# Table of band gap and density for crystals of three elements

Here we collect 12 crystals of three elements and list their band gap and density. All values were calculated with LDA, using CP2K 2026.2.

\begin{tabular}{lrr}
\hline
crystal & band gap (eV) & density (g/cm³) \\
\hline
P3H5O10 (P-1) & 5.75 & 2.7 \\
Al4Sb3P (Pmm2) & 0.60 & 4.0 \\
Al3GaSb4 (I-42m) & 0.83 & 4.7 \\
CaGeO3 (R-3) & 4.16 & 4.7 \\
KLaO2 (R-3m) & 3.48 & 4.9 \\
ZrBrN (Pmmn) & 1.71 & 5.0 \\
GeSnAs2 (R3m) & 0.00 & 5.1 \\
SnPbP2 (P3m1) & 0.46 & 5.6 \\
GaIn3P4 (I-43m) & 0.00 & 5.9 \\
Ga3InO6 (Cm) & 1.84 & 6.2 \\
Ge4Sn3C3 (Cm) & 0.00 & 6.4 \\
AlInBi2 (R3m) & 0.00 & 6.9 \\
\hline
\end{tabular}

The 4 crystals that contain oxygen have a mean band gap of 3.81 eV. For the others the mean is 0.45 eV. Here density and band gap tend to go in opposite directions: where the density is higher, the band gap is mostly smaller. KLaO2 and Al4Sb3P run against this: KLaO2 has the higher density (4.9 g/cm³ against 4.0 g/cm³), yet its band gap is larger (3.48 eV against 0.60 eV). Keep in mind that LDA tends to give slightly smaller volumes than measured, which makes the densities slightly too high.